**Calculated change in volume per atom, maximum gap near the Fermi level and distance to the site's neighbours of point defects in crystals that contain arsenic**

Each row of the table is one of 8 point defects in crystals that contain arsenic, and the columns give its change in volume per atom, maximum gap near the Fermi level and distance to the site's neighbours. The numbers were calculated in the unnamed plane-wave code with PBE.

| crystal | crystal structure | defect | change in volume (%) | max. gap near the Fermi level (eV) | mean distance to neighbours (Å) |
|---|---|---|---|---|---|
| AlGaAsP | I2_12_12_1 | Te-doped, cell of 32 atoms | 1.8 | 1.3 | 2.7046 |
| Ga2AsP | Cm | 12.5% S | 1.3 | 0.6 | 2.4945 |
| Al2In5AsP6 | Imm2 | 10% Sn | 1.0 | 0.5 | 2.6092 |
| Ti4Co4SbAs3 | P-43m | Sc-doped, cell of 24 atoms | 1.4 | 1.1 | 2.5604 |
| Mg3SbAs | Pmm2 | Li-doped, cell of 30 atoms | -1.2 | 0.3 | 3.0148 |
| Ga5As4P | R3m | Zn-doped, cell of 30 atoms | -0.3 | 0.3 | 2.4361 |
| Al6Sb3AsP2 | Cm | Te-doped, cell of 48 atoms | 1.1 | 0.4 | 2.7945 |
| Al2InAs3 | Imm2 | 16.7% Se | 2.4 | 0.5 | 2.6385 |

Across the table, a larger maximum gap near the Fermi level tends to go with a larger change in volume per atom. Sc-doped Ti4Co4SbAs3 and Al2InAs3 with 16.7% Se are an example where the tendency fails: the maximum gap near the Fermi level of Sc-doped Ti4Co4SbAs3 is larger (1.1 eV against 0.5 eV), and still its change in volume per atom, 1.4 %, is smaller than the 2.4 % found for Al2InAs3 with 16.7% Se.